The mean nearest-neighbour distance and formation energy of 9 crystals of three elements have been calculated with SevenNet-0, using SevenNet. The results are collected in the following table.

| crystal | structure | mean nearest-neighbour distance (Å) | formation energy (eV/atom) |
|---|---|---|---|
| Ce2SbO2 | I4/mmm | 2.560 | −2.70 |
| Al8Cu3Pt | C2 | 2.524 | −0.34 |
| CdZnS2 | P3m1 | 2.426 | −0.70 |
| Na3YF6 | Fm-3m | 2.356 | −3.11 |
| Ti2AlC | P6_3/mmc | 2.306 | −0.78 |
| MgCd5O6 | P31m | 2.129 | −1.30 |
| ScGaN2 | P-4m2 | 2.027 | −1.03 |
| Hf2N2O | Cmc2_1 | 1.982 | −2.05 |
| TiSnO4 | C2 | 1.877 | −2.21 |

For Al8Cu3Pt a formation energy of −0.34 eV/atom was obtained, the highest in the set, and for Na3YF6 one of −3.11 eV/atom, the lowest. The formation energy does not follow the mean nearest-neighbour distance in any clear way here.